The table lists maximum atomic spin moment and maximum gap near the Fermi level for 9 oxygen vacancies. We compute every value with r2SCAN, running the unnamed code. We take the crystal structures as relaxed beforehand with PBE, and compute everything here on top of them.

\begin{tabular}{lrrrr}
\hline
crystal & crystal structure & defect & max. spin moment of an atom (μB) & max. gap near the Fermi level (eV) \\
\hline
KBa3Ru2O9 & P6\_3/mmc & O vacancy (6-fold site), cell of 29 atoms & 1.3 & 0.214 \\
MnAlO3 & P-1 & O vacancy (site 3 of 3), cell of 29 atoms & 3.7 & 0.849 \\
SrMn2O4 & I4\_1/a & O vacancy (site 2 of 2), cell of 27 atoms & 3.5 & 0.962 \\
MnO & R-3m & O vacancy, +4.5\% biaxial strain in the (0001) plane, cell of 31 atoms & 4.2 & 0.977 \\
MnZnO2 & P1 & O vacancy (site 3 of 4), cell of 31 atoms & 3.9 & 1.292 \\
V2ZnO6 & C2 & O vacancy (site 3 of 3), cell of 35 atoms & 0.7 & 1.428 \\
Ti3GeO8 & P2/m & O vacancy (site 4 of 4), cell of 47 atoms & 0.3 & 2.104 \\
BaTiO3 & P4mm & O vacancy (2-fold site), cell of 39 atoms & 0.2 & 2.177 \\
ZrTi3O8 & C222 & O vacancy (site 3 of 3), cell of 35 atoms & 0.2 & 2.969 \\
\hline
\end{tabular}

The table shows a clear tendency. Crystals whose maximum gap near the Fermi level is larger mostly have a maximum atomic spin moment that is smaller. One exception shows up with the O vacancy in MnO and the O vacancy in KBa3Ru2O9: the O vacancy in MnO has the larger maximum gap near the Fermi level (0.977 eV against 0.214 eV), and still its maximum atomic spin moment is larger, 4.2 μB against 1.3 μB. Another pair that doesn't fit is the O vacancy in MnZnO2 and the O vacancy in SrMn2O4. If you put their numbers side by side, the maximum gap near the Fermi level is 1.292 eV for the O vacancy in MnZnO2 and 0.962 eV for the O vacancy in SrMn2O4, so the O vacancy in MnZnO2 has the larger maximum gap near the Fermi level. The maximum atomic spin moment, though, is 3.9 μB for the O vacancy in MnZnO2 and 3.5 μB for the O vacancy in SrMn2O4, which makes it larger for the O vacancy in MnZnO2. We get a mean maximum atomic spin moment of 3.8 μB for the 4 crystals that contain manganese and 0.5 μB for all the others.